**Table of density of states near the Fermi level and maximum shift of a host atom for point defects in crystals that contain tantalum**

For 9 point defects in crystals that contain tantalum, we worked out the density of states near the Fermi level and maximum shift of a host atom. The method was PBEsol, and the program was VASP. The table shows the values.

```
crystal      crystal structure                                                           defect  DOS within 0.4 eV of the Fermi level (states/eV per atom)  max. shift of a host atom (Å)
TaMoN2                   P-3m1                                 C interstitial, cell of 37 atoms                                                       0.37                           0.30
TaNbN2                     P-6                Ta-on-Nb antisite (site 3 of 3), cell of 36 atoms                                                       0.12                           0.01
Ti3TaSi4                  Pmmm                              Ti-on-Ta antisite, cell of 32 atoms                                                       0.60                           0.04
TaSiC2                    P3m1                 Si-on-C antisite (site 5 of 6), cell of 36 atoms                                                       0.31                           0.66
TaNb2CN2                  P3m1                Ta-on-Nb antisite (next to 6 N), cell of 24 atoms                                                       0.38                           0.01
Zr3Ta3Al2C4              P-3m1                       Zr vacancy (6-fold site), cell of 35 atoms                                                       0.33                           0.09
TaW6Mo                    R-3m  Mo-on-W antisite (next to 3 Mo, 1 Ta and 4 W), cell of 32 atoms                                                       0.40                           0.01
TaB2                    P6/mmm                                 O interstitial, cell of 25 atoms                                                       0.27                           0.27
TaNb2N3                  P-6m2                              Nb-on-Ta antisite, cell of 24 atoms                                                       0.11                           0.01
```

There is no clear trend between maximum shift of a host atom and density of states near the Fermi level in this set of crystals. 3 crystals in the table contain niobium. Their mean maximum shift of a host atom is 0.01 Å. The other crystals have a mean maximum shift of a host atom of 0.23 Å.